**Table of calculated shear modulus, elastic constant C12, density and elastic constant C33: crystals of space group P3m1**

This memo collects calculated shear modulus, elastic constant C12, density and elastic constant C33 for 15 crystals of space group P3m1. The calculations were run with PET-MAD-S 1.6 in UPET.

```
crystal       shear modulus (GPa)  C12 (GPa)  density (g/cm³)  C33 (GPa)
Zn2CdTe2Se                  19.75         29             5.59      87.89
MgZn5Te5S                   21.86         33             5.09      95.09
MgHgTeSe                    11.64         34             5.68      74.44
InBSbAs                     39.37         35             5.83     178.27
Mg6TeSe2S3                  18.01         39             2.86      75.34
Cd6Te2SeS3                  15.14         39             5.28      77.76
AlGa4In3As8                 33.79         41             5.21     133.74
Si5Ge2SnC4                  78.57         66             4.38     314.78
AlGa2In3AsN5                54.37         95             6.06     265.06
YAl2InN4                    42.09         96             4.81     303.35
TaWMo3P5                   126.14         98             9.12     424.24
ZrCdN2                      48.28        105             6.94     310.90
TaNbC2                     130.87        128            11.02     350.63
TaW2MoN4                   171.24        195            14.21     582.75
TaRuN2                      29.13        204            10.32     295.64
```

Of the crystals in the table, TaW2MoN4 has the highest shear modulus, at 171.24 GPa, and MgHgTeSe has the lowest, at 11.64 GPa. In most cases, a higher shear modulus goes together with a higher elastic constant C33.

Comparing InBSbAs with TaRuN2 shows an exception. The shear modulus of InBSbAs is higher (39.37 GPa against 29.13 GPa), while its elastic constant C33 is lower (178.27 GPa against 295.64 GPa). Taking the 4 crystals that contain tantalum as one group, their mean shear modulus is 114.34 GPa. The remaining crystals have a mean of 34.81 GPa.